## Lattice parameter a, elastic constant C12 and shear modulus of crystals of the Cu3Au type that contain palladium

For 8 crystals of the Cu3Au type that contain palladium, the lattice parameter a, elastic constant C12 and shear modulus were obtained from MACE-MPA-0 calculations carried out in MACE 0.3.16, and the results are compiled below.

<table>
<tr><th>crystal</th><th>a (Å)</th><th>C12 (GPa)</th><th>shear modulus (GPa)</th></tr>
<tr><td>Ni3Pd</td><td>3.647</td><td>157.0</td><td>88.56</td></tr>
<tr><td>Co3Pd</td><td>3.650</td><td>141.2</td><td>101.16</td></tr>
<tr><td>Fe3Pd</td><td>3.732</td><td>130.2</td><td>39.59</td></tr>
<tr><td>FePd3</td><td>3.898</td><td>138.3</td><td>80.30</td></tr>
<tr><td>Pd3Ru</td><td>3.906</td><td>154.1</td><td>75.78</td></tr>
<tr><td>AlPd3</td><td>3.919</td><td>127.5</td><td>55.72</td></tr>
<tr><td>Au3Pd</td><td>4.109</td><td>127.1</td><td>33.27</td></tr>
<tr><td>Cd3Pd</td><td>4.258</td><td>68.4</td><td>23.20</td></tr>
</table>

In most cases, the shear modulus is higher where the elastic constant C12 is higher. This tendency is not followed by Ni3Pd and Co3Pd. Although the elastic constant C12 of Ni3Pd is higher (157.0 GPa against 141.2 GPa), its shear modulus of 88.56 GPa is lower than the 101.16 GPa of Co3Pd.